A table of films with (110) faces with their density of states near the Fermi level and work function

Below are 8 films with (110) faces. Their density of states near the Fermi level and work function come from WC calculations carried out in PySCF. The geometries come from an earlier relaxation with PBE.

| crystal | crystal structure | film | DOS within 0.2 eV of the Fermi level (states/eV per atom) | work function (eV) |
|---|---|---|---|---|
| TaNb3(110) | Fm-3m | 11.7 Å | 1.44 | 4.938 |
| Nb(110) | bcc | 7.0 Å | 1.39 | 4.968 |
| KPb2(110) | – | 11 Å, Pb at the surface | 1.37 | 4.367 |
| NbAu(110) | – | 9 Å, Au at the surface | 0.88 | 4.725 |
| K(110) | bcc | 18.7 Å | 0.87 | 2.374 |
| AlPt(110) | CsCl type | 6.6 Å | 0.39 | 4.845 |
| Li2CuGe(110) | F-43m | 8.5 Å | 0.38 | 4.027 |
| CuAu(110) | P4/mmm | 6.1 Å | 0.34 | 5.107 |

No clear link between work function and density of states near the Fermi level can be seen in these values.